Entries: 9 crystals of three elements. For each, elastic constant C11, effective electron mass and elastic constant C44 as calculated with PBE (VASP).

| crystal | structure | C11 (GPa) | electron mass (mₑ) | C44 (GPa) |
|---|---|---|---|---|
| CsPbI3 | cubic perovskite | 35.02 | 0.180 | 3.5 |
| CsPbBr3 | cubic perovskite | 42.88 | 0.223 | 4.3 |
| CsPbCl3 | cubic perovskite | 49.82 | 0.284 | 5.1 |
| NaLiTe | P4/nmm | 50.07 | 0.204 | 14.3 |
| Zn2TeSe | P3m1 | 80.93 | 0.080 | 19.7 |
| LaYS3 | P3m1 | 92.91 | 0.670 | 35.8 |
| Al5As4P | R3m | 132.58 | 0.330 | 36.4 |
| CaRh2O4 | spinel | 174.43 | 1.018 | 59.5 |
| SrZrO3 | cubic perovskite | 313.11 | 0.511 | 73.9 |

CaRh2O4 has the largest effective electron mass in the table, 1.018 mₑ. Zn2TeSe has the smallest, 0.080 mₑ. In most rows a larger effective electron mass goes with a higher elastic constant C11. CsPbBr3 and Zn2TeSe go against the trend. Effective electron mass: 0.223 mₑ and 0.080 mₑ. Elastic constant C11: 42.88 GPa and 80.93 GPa, so the elastic constant C11 of CsPbBr3 is lower. Group series CsPbCl3 0.284 mₑ, CsPbBr3 0.223 mₑ, CsPbI3 0.180 mₑ: effective electron mass goes down at each step.